# Maximum atomic spin moment and maximum gap near the Fermi level of point defects in crystals that contain aluminium

Calculations with LDA in CP2K give the maximum atomic spin moment and maximum gap near the Fermi level of the 9 point defects in crystals that contain aluminium listed in the table below. The structures used here are not relaxed with the present method but had been relaxed earlier with PBEsol.

| crystal | crystal structure | defect | max. spin moment of an atom (μB) | max. gap near the Fermi level (eV) |
|---|---|---|---|---|
| LaYAl2O6 | R32 | Cd-doped, cell of 40 atoms | 0.1 | 4.5 |
| KAlGeO4 | P31c | Ga-doped, cell of 42 atoms | 0.2 | 3.6 |
| Al2GaP3 | P3m1 | Al vacancy (site 1 of 2), cell of 23 atoms | 0.3 | 1.1 |
| Al2CdS4 | I-4 | Cd vacancy, cell of 34 atoms | 0.4 | 2.4 |
| Al3InO6 | R3 | Pb-doped, cell of 40 atoms | 0.4 | 1.8 |
| Al3B5N8 | Cm | S-doped, cell of 32 atoms | 0.4 | 0.8 |
| AlPO4 | I-4 | Al-on-P antisite, −1% biaxial strain in the (001) plane, cell of 30 atoms | 0.5 | 5.2 |
| AlF3 | Cmcm | F vacancy (site 1 of 4), cell of 23 atoms | 0.5 | 4.9 |
| YAl3N4 | Cm | 12.5% C | 0.7 | 1.9 |

The maximum gap near the Fermi level spans a range from 0.8 eV for S-doped Al3B5N8 up to 5.2 eV for the Al-on-P antisite in AlPO4. If one sorts the table by maximum atomic spin moment, the maximum gap near the Fermi level shows no clear pattern along the list. If we separate the 4 crystals that contain oxygen from the rest, the mean maximum gap near the Fermi level is 3.8 eV in the first group and 2.2 eV in the second.